Formation energy, density and mean nearest-neighbour distance for a set of crystals of four elements

We calculated the formation energy, density and mean nearest-neighbour distance of 15 crystals of four elements with PBEsol, using GPAW 26.7.0. The results are collected in the table. The mean atomic mass is given by the formula of each crystal and was not computed.

| crystal | structure | formation energy (eV/atom) | mean atomic mass (u) | density (g/cm³) | mean nearest-neighbour distance (Å) |
|---|---|---|---|---|---|
| Zr2Si3GeN8 | R-3m | −0.91 | 32.2 | 5.2 | 1.9514 |
| Si9GePb2C12 | P3m1 | 0.18 | 36.8 | 5.3 | 1.9302 |
| Na4ReSN2 | P4/mmm | −0.41 | 42.3 | 4.2 | 2.3293 |
| NbVSn2O8 | Immm | −2.13 | 42.4 | 6.1 | 1.9900 |
| Li4Zn4As3P | P-43m | −0.50 | 45.4 | 4.6 | 2.5045 |
| Ba2YCu3O7 | Pmmm | −1.87 | 51.2 | 6.5 | 2.0768 |
| Ti2SnPbO6 | I4mm | −2.35 | 51.8 | 6.6 | 1.9678 |
| HfTiSn2S8 | C2/m | −0.90 | 60.0 | 4.5 | 2.4841 |
| Ba2CdOsC6 | Fm-3m | 1.71 | 64.9 | 6.8 | 2.2252 |
| BaTaNO2 | P4/mmm | −2.39 | 72.9 | 8.8 | 2.2148 |
| TiTaWC3 | C2/m | −0.56 | 74.8 | 12.0 | 2.1632 |
| Ga2In2SbAs3 | P3m1 | −0.15 | 89.5 | 5.5 | 2.5673 |
| PtRuSiGe | Pmn2_1 | −0.57 | 99.2 | 11.2 | 2.4424 |
| Sr2NbBiTe6 | P-3m1 | −0.57 | 124.3 | 5.9 | 2.9553 |
| Au2SnBi2Sb | Pmm2 | −0.06 | 175.4 | 10.9 | 2.9401 |

If one sorts the crystals by mean nearest-neighbour distance, the mean atomic mass mostly increases along with it: a larger mean nearest-neighbour distance tends to come with a higher mean atomic mass. The tendency does not hold for Li4Zn4As3P and TiTaWC3. With 2.5045 Å against 2.1632 Å, Li4Zn4As3P has the larger mean nearest-neighbour distance, but with 45.4 u against 74.8 u, its mean atomic mass is lower. Of the crystals in the table, Sr2NbBiTe6 has the largest mean nearest-neighbour distance (2.9553 Å) and Si9GePb2C12 the smallest (1.9302 Å).

Whether each of these crystals can be made is not something these calculations answer. Some of them exist only on paper.